## Calculated Fermi velocity and mean nearest-neighbour distance of crystals that contain tin

For 6 crystals that contain tin, the table gives the Fermi velocity and mean nearest-neighbour distance as calculated with PBEsol in VASP. The column of mean atomic mass is derived from the formula and is not a result of the calculations.

| crystal | structure | mean Fermi velocity (×10⁵ m/s) | mean atomic mass (u) | mean nearest-neighbour distance (Å) |
|---|---|---|---|---|
| InSn | C2/m | 13.193 | 117 | 3.299 |
| AlCuSn | I4mm | 11.646 | 70 | 2.680 |
| ZnAg2Sn | Heusler | 10.996 | 100 | 2.873 |
| Li2CdSn | Heusler | 9.499 | 61 | 2.864 |
| InNiSn | P3m1 | 7.067 | 97 | 2.586 |
| AlSnTe2 | P4/mmm | 6.016 | 100 | 3.023 |

In most cases, a crystal whose mean nearest-neighbour distance is larger also has a higher mean atomic mass. Compare Li2CdSn with InNiSn: the mean nearest-neighbour distance is 2.864 Å and 2.586 Å, so Li2CdSn has the larger mean nearest-neighbour distance. The mean atomic mass of Li2CdSn (61 u) is nevertheless lower than that of InNiSn (97 u). The largest mean nearest-neighbour distance belongs to InSn (3.299 Å), the smallest mean nearest-neighbour distance to InNiSn (2.586 Å).